## Crystals of two elements: electronic permittivity and static permittivity

This table presents the electronic permittivity and static permittivity of 11 crystals of two elements. The values were computed with PBEsol using VASP 6.6.1.

| crystal | electronic relative permittivity | static relative permittivity |
|---|---|---|
| BN (zinc blende) | 4.63 | 6.9 |
| MgC2 (I4/mmm) | 4.61 | 18.9 |
| CdO2 (Pa-3) | 4.54 | 9.8 |
| AcBr3 (P6_3/m) | 4.13 | 8.5 |
| Ta2O5 (Pbam) | 3.99 | 12.5 |
| CsI (CsCl type) | 3.49 | 7.7 |
| CO2 (I-42d) | 3.23 | 6.3 |
| LiO (P-62m) | 2.92 | 8.6 |
| BaF2 (P-62m) | 2.65 | 12.8 |
| SrF2 (P-62m) | 2.47 | 11.1 |
| GaF3 (ReO3 type) | 2.16 | 6.6 |

No clear relation between the static permittivity and the electronic permittivity appears in this table. A mean electronic permittivity of 2.43 is found for the 3 entries that contain fluorine, against 3.94 for the rest of the table.